Here are 20 crystals of space group Pm with their effective hole mass and effective electron mass. Every value was computed with PBEsol, and the runs were done in GPAW.

```json
[
  {"crystal": "ZrHfTi2O8", "hole mass (mₑ)": 4.16, "electron mass (mₑ)": 1.603},
  {"crystal": "Al4SeS3", "hole mass (mₑ)": 0.85, "electron mass (mₑ)": 0.934},
  {"crystal": "Sc3BN4", "hole mass (mₑ)": 0.93, "electron mass (mₑ)": 0.875},
  {"crystal": "La8Se3S3N4", "hole mass (mₑ)": 1.05, "electron mass (mₑ)": 0.864},
  {"crystal": "BaCaTi2O6", "hole mass (mₑ)": 1.20, "electron mass (mₑ)": 0.660},
  {"crystal": "HfWO5", "hole mass (mₑ)": 2.17, "electron mass (mₑ)": 0.614},
  {"crystal": "Sb4SeS3I4", "hole mass (mₑ)": 0.81, "electron mass (mₑ)": 0.401},
  {"crystal": "Al2GaInSe2S4", "hole mass (mₑ)": 0.71, "electron mass (mₑ)": 0.327},
  {"crystal": "Ge2SiN4", "hole mass (mₑ)": 1.45, "electron mass (mₑ)": 0.325},
  {"crystal": "Ga4TeSeS2", "hole mass (mₑ)": 0.62, "electron mass (mₑ)": 0.322},
  {"crystal": "Si11Ge5", "hole mass (mₑ)": 0.16, "electron mass (mₑ)": 0.265},
  {"crystal": "Si9Ge7", "hole mass (mₑ)": 0.16, "electron mass (mₑ)": 0.239},
  {"crystal": "Zn3In2Si3N8", "hole mass (mₑ)": 0.77, "electron mass (mₑ)": 0.224},
  {"crystal": "CdZnS2", "hole mass (mₑ)": 0.35, "electron mass (mₑ)": 0.138},
  {"crystal": "ZnCd3S4", "hole mass (mₑ)": 0.31, "electron mass (mₑ)": 0.124},
  {"crystal": "Zn4TeSeS2", "hole mass (mₑ)": 0.24, "electron mass (mₑ)": 0.122},
  {"crystal": "Mg2Zn2CdTe5", "hole mass (mₑ)": 0.30, "electron mass (mₑ)": 0.113},
  {"crystal": "Cd8Se7S", "hole mass (mₑ)": 0.18, "electron mass (mₑ)": 0.060},
  {"crystal": "Cd6Te3Se2S", "hole mass (mₑ)": 0.13, "electron mass (mₑ)": 0.051},
  {"crystal": "GaAlSb2", "hole mass (mₑ)": 0.09, "electron mass (mₑ)": 0.038}
]
```

The largest effective electron mass belongs to ZrHfTi2O8 and the smallest effective electron mass to GaAlSb2, with 1.603 mₑ and 0.038 mₑ respectively. There is a general tendency for a larger effective electron mass to come with a larger effective hole mass, with some exceptions. Compare HfWO5 with Al4SeS3: the effective hole mass is larger for HfWO5 (2.17 mₑ against 0.85 mₑ), while the effective electron mass is smaller (0.614 mₑ against 0.934 mₑ). The mean effective electron mass is 0.959 mₑ among the 3 crystals that contain oxygen and 0.319 mₑ among the rest.